### Crystals of two elements: Fermi velocities

The table below holds 11 crystals of two elements. Its columns give the Fermi velocities. The values come from calculations with PBE+SOC in FLEUR MaX-R8.1. Structure relaxation was done separately, with PBEsol. The mean atomic mass follows from the formula, not from the calculations.

| crystal | mean Fermi velocity (×10⁵ m/s) | mean atomic mass (u) |
|---|---|---|
| AlAu2 (I4/mmm) | 11.445 | 140.3 |
| ZnAu (NiAs type) | 10.583 | 131.2 |
| Ga2Pt (antifluorite) | 10.114 | 111.5 |
| LiPt (WC type) | 8.051 | 101.0 |
| ScS (rock salt) | 7.421 | 38.5 |
| YIn3 (Cu3Au type) | 6.985 | 108.3 |
| TaAu (P4/mmm) | 6.025 | 189.0 |
| LiSi2 (CdI2 type) | 5.552 | 21.0 |
| AuPd (P4/mmm) | 5.169 | 151.7 |
| TiW2 (CdI2 type) | 3.589 | 138.5 |
| NiMo2 (fluorite) | 3.587 | 83.5 |

The Fermi velocity is highest for AlAu2 (11.445 ×10⁵ m/s). It is lowest for NiMo2 (3.587 ×10⁵ m/s). For these crystals, the Fermi velocity and the mean atomic mass appear unrelated.